Calculations with MACE-MPA-0 in MACE give the longitudinal speed of sound and transverse speed of sound of the 8 crystals of space group P4/mmm collected in the table.

| crystal | longitudinal speed of sound (km/s) | transverse speed of sound (km/s) |
|---|---|---|
| AlCuAg2 | 4.221 | 2.03 |
| V13Co3 | 6.503 | 3.04 |
| NaCuO | 5.190 | 3.02 |
| Ba2YTaO6 | 5.716 | 3.23 |
| Ba2ZrTaO6 | 5.944 | 3.27 |
| BaTa2PbO6 | 5.219 | 2.65 |
| AlCo2W | 6.194 | 3.34 |
| Ba2NbAsO6 | 5.717 | 3.21 |

The transverse speed of sound ranges from 2.03 km/s for AlCuAg2 to 3.34 km/s for AlCo2W. As a rule, though not always, the crystals whose transverse speed of sound is higher are also those whose longitudinal speed of sound is higher. The tendency has exceptions. One is Ba2YTaO6, which has a higher transverse speed of sound than V13Co3 (3.23 km/s against 3.04 km/s) but a longitudinal speed of sound of 5.716 km/s, lower than the 6.503 km/s of V13Co3. Although V13Co3 and NaCuO are almost alike in transverse speed of sound (3.04 km/s against 3.02 km/s), they are clearly apart in longitudinal speed of sound, with 6.503 km/s and 5.190 km/s.